I ran PBEsol calculations in VASP for 11 crystals that contain carbon. The table gives their volume per atom, density and density of states near the Fermi level. The mean atomic mass is not a result of the calculations. It follows from the formula.

```
crystal     structure  mean atomic mass (u)  volume per atom (Å³)  density (g/cm³)  DOS within 0.2 eV of the Fermi level (states/eV per atom)
SiC         NiAs type                  20.0                  8.36            3.984                                                        0.1
TaAlC2           P3m1                  58.0                 11.87            8.113                                                        0.1
Ge4Sn2Pb3C       Imm2                 116.2                 27.38            7.045                                                        0.2
In2CO            R-3m                  64.4                 13.46            7.949                                                        0.2
NaInB2C2        P-3m1                  30.6                 10.86            4.676                                                        0.2
Zr5P3C2          R-3m                  57.3                 15.78            6.031                                                        0.3
TaW2CN2          P3m1                  98.1                 10.39           15.678                                                        0.3
WMoSiC           P3m1                  80.0                 12.37           10.734                                                        0.3
TaSiC2            R3m                  58.3                 12.17            7.950                                                        0.4
SrCoCO2        P4/mmm                  38.1                 11.36            5.570                                                        0.7
TaNb3C4          Imm2                  63.5                 11.34            9.296                                                        0.8
```

Crystals with a higher mean atomic mass mostly have a higher density as well. It is a tendency, not a strict rule. Compare Ge4Sn2Pb3C with TaNb3C4. Ge4Sn2Pb3C has the higher mean atomic mass of the two, 116.2 u against 63.5 u. Its density is still lower, 7.045 g/cm³ against 9.296 g/cm³. Ge4Sn2Pb3C has the heavier atoms on average. It still comes out less dense than TaNb3C4. That is because its atoms take up more room: 27.38 Å³ for Ge4Sn2Pb3C, 11.34 Å³ for TaNb3C4. With density being mean atomic mass over volume per atom, the volume difference carries it. Averaged over the 4 crystals that contain tantalum, the density is 10.259 g/cm³. For the rest it is 6.570 g/cm³. TaW2CN2 has the highest density in the table, at 15.678 g/cm³. SiC has the lowest, at 3.984 g/cm³.